This table gives calculated values of band gaps for 15 crystals that contain indium. The calculations were done with HSEsol in VASP. The crystal structures used here had already been relaxed with PBEsol, which is a different method. The mean atomic mass in the table is not a result of the calculations. It follows directly from the chemical formula.

\begin{tabular}{lrrr}
\hline
crystal & structure & band gap (eV) & mean atomic mass (u) \\
\hline
Sc3InSi4O14 & C2 & 5.8 & 26.6 \\
AlInO3 & R3 & 4.0 & 38.0 \\
GaIn3O6 & R3 & 2.9 & 51.0 \\
MnInBr3 & R3m & 2.5 & 81.9 \\
ScInN2 & P-4m2 & 2.3 & 46.9 \\
Sc3In2N5 & R-3m & 2.3 & 43.5 \\
AlIn3P4 & P3m1 & 1.9 & 61.9 \\
InAgO2 & P6\_3/mmc & 1.6 & 63.7 \\
Mg2Sc2GaInC4 & I-42m & 1.5 & 37.1 \\
AlIn3As4 & P3m1 & 0.8 & 83.9 \\
InB3P4 & P-43m & 0.5 & 33.9 \\
GaIn3Sb3As & Pmm2 & 0.3 & 106.8 \\
AlInTe2 & Pnma & 0.2 & 99.3 \\
In2Ag2Te3Se & Amm2 & 0.0 & 113.4 \\
La3InO & Pm-3m & 0.0 & 109.5 \\
\hline
\end{tabular}

The mean band gap is 3.0 eV for the 4 crystals that contain scandium, and 1.3 eV for those that do not. Broadly speaking, where the mean atomic mass is higher, the band gap is smaller.

Compare MnInBr3 with InB3P4. Although MnInBr3 has the higher mean atomic mass of the two (81.9 u and 33.9 u), its band gap of 2.5 eV is larger than the 0.5 eV of InB3P4. Comparing GaIn3O6 with Mg2Sc2GaInC4 gives another counter-example. Of the two, GaIn3O6 has the higher mean atomic mass, 51.0 u rather than 37.1 u, and yet the band gap of GaIn3O6, 2.9 eV, is larger than the 1.5 eV found for Mg2Sc2GaInC4.